Table of minimum optical phonon frequency, mean nearest-neighbour distance and density of states near the Fermi level, crystals that contain palladium

This table holds calculated minimum optical phonon frequency, mean nearest-neighbour distance and density of states near the Fermi level for 10 crystals that contain palladium. The calculations used PBEsol as implemented in the unnamed code.

```
crystal          structure  min. optical phonon at Γ (cm⁻¹)  mean nearest-neighbour distance (Å)  DOS within 0.2 eV of the Fermi level (states/eV per atom)
Pd2Ru3Si3Ge2          Cmmm                               23                                2.565                                                      0.315
InPd2Sn             P4/mmm                               27                                2.816                                                      0.351
InPd6Sn              Fm-3m                               50                                2.808                                                      0.632
PdRuSi2             P4/mmm                               69                                2.551                                                      0.426
In2Pd               P4/mmm                               69                                2.804                                                      0.379
Ni2Pd3PtSi3           Amm2                               83                                2.356                                                      0.217
ThPd2Si2            I4/mmm                               95                                2.569                                                      0.453
NiPdSi4             P4/mmm                              106                                2.375                                                      0.326
PdPtSi               I-4m2                              175                                2.453                                                      0.425
PdPtSi        half-Heusler                              181                                2.453                                                      0.458
```

A higher minimum optical phonon frequency mostly goes with a smaller mean nearest-neighbour distance in this table. PdPtSi (I-4m2) runs against this: its minimum optical phonon frequency is higher than that of Ni2Pd3PtSi3 (175 cm⁻¹ against 83 cm⁻¹), yet its mean nearest-neighbour distance is larger (2.453 Å against 2.356 Å).

Likewise, InPd6Sn has a higher minimum optical phonon frequency than Pd2Ru3Si3Ge2 (50 cm⁻¹, 23 cm⁻¹), and still its mean nearest-neighbour distance of 2.808 Å is larger than the 2.565 Å found for Pd2Ru3Si3Ge2. Ni2Pd3PtSi3 sits at the bottom in mean nearest-neighbour distance with 2.356 Å. InPd2Sn sits at the top with 2.816 Å.